### Calculation record: volume per atom, shear modulus and bulk modulus of crystals of space group Pm

The table lists the calculated volume per atom, shear modulus and bulk modulus of 10 crystals of space group Pm. All values were obtained with MACE-MPA-0+D3(BJ) in MACE.

| crystal | volume per atom (Å³) | shear modulus (GPa) | bulk modulus (GPa) |
|---|---|---|---|
| In4Te3S | 33.4 | 9.12 | 17.3 |
| CsRb3As4O8 | 20.4 | 9.58 | 22.0 |
| Sb8TeSe5S6 | 26.2 | 12.47 | 27.5 |
| Al6Ga2Te3Se5 | 26.6 | 17.51 | 30.2 |
| AlInSeS | 25.7 | 18.17 | 32.2 |
| Bi2Sb6Te6Se5S | 29.2 | 16.90 | 36.4 |
| GaIn3Sb4 | 33.1 | 19.83 | 46.7 |
| MgZnCd2Se4 | 26.6 | 15.01 | 49.1 |
| MgSn5O6 | 18.0 | 20.13 | 49.3 |
| Lu2AlGaIn2N6 | 11.4 | 108.56 | 205.5 |

The shear modulus is highest for Lu2AlGaIn2N6, at 108.56 GPa, and lowest for In4Te3S, at 9.12 GPa. Crystals with a higher shear modulus tend to have a higher bulk modulus. The tendency does not hold for AlInSeS compared with MgZnCd2Se4. Although the shear modulus of AlInSeS is higher, at 18.17 GPa against 15.01 GPa, its bulk modulus of 32.2 GPa is lower than the 49.1 GPa of MgZnCd2Se4. Splitting the table gives 3 crystals that contain gallium, with a mean shear modulus of 48.63 GPa. The other crystals average 14.48 GPa.